## Minimum direct gaps of crystals that contain silicon

The following 10 crystals that contain silicon are listed with their minimum direct gaps, as calculated with PBEsol in the program SIESTA. The calculations start from structures that had already been relaxed with PBE. The mean atomic mass in the table is not a result of the calculations but follows directly from the chemical formula.

```
crystal,minimum direct gap (eV),mean atomic mass (u)
SiO2 (P6_222),5.74,20.03
MgSiO3 (Pnma),5.45,20.08
Si3N4 (P31c),4.52,20.04
ZrSi3O8 (P-4m2),3.33,25.29
NbAlSi2O8 (I-4m2),3.32,25.34
Al2SiGeO7 (Cm),3.27,24.24
Zr2TiSiO8 (P-4m2),1.88,32.20
Cd2SiO4 (I-42d),1.53,45.27
BaNa2Si4 (Ima2),1.12,42.24
VCoSi (half-Heusler),1.05,45.99
```

As a rule, a larger minimum direct gap goes with a lower mean atomic mass, though the pattern is not strict. One counterexample is MgSiO3, whose minimum direct gap of 5.45 eV is larger than that of Si3N4 (4.52 eV), although its mean atomic mass, 20.08 u, is higher than the 20.04 u of Si3N4. Among these crystals, the minimum direct gap is largest for SiO2 and smallest for VCoSi, at 5.74 eV and 1.05 eV respectively.